Crystals that contain fluorine: effective electron mass and minimum direct gap

Effective electron mass and minimum direct gap, calculated with r2SCAN+rVV10 in VASP, for 6 crystals that contain fluorine. Values are below. Crystal structures: relaxed with r2SCAN+D3(BJ) first. The values here were calculated on those.

| crystal | electron mass (mₑ) | minimum direct gap (eV) |
|---|---|---|
| CF4 (C2/c) | 0.67 | 10.41 |
| SiF4 (C2/c) | 0.62 | 8.84 |
| GeF4 (C2/c) | 0.70 | 6.46 |
| K2CdCl2F2 (P4/mmm) | 0.49 | 4.71 |
| SnF4 (C2/c) | 0.44 | 3.54 |
| K2CdI2F2 (P4/mmm) | 0.39 | 3.21 |

Sorting by minimum direct gap roughly sorts by effective electron mass too. A larger minimum direct gap mostly goes with a larger effective electron mass. One case that does not fit: CF4 against GeF4. The minimum direct gap of CF4 is larger (10.41 eV against 6.46 eV). Its effective electron mass is smaller (0.67 mₑ against 0.70 mₑ).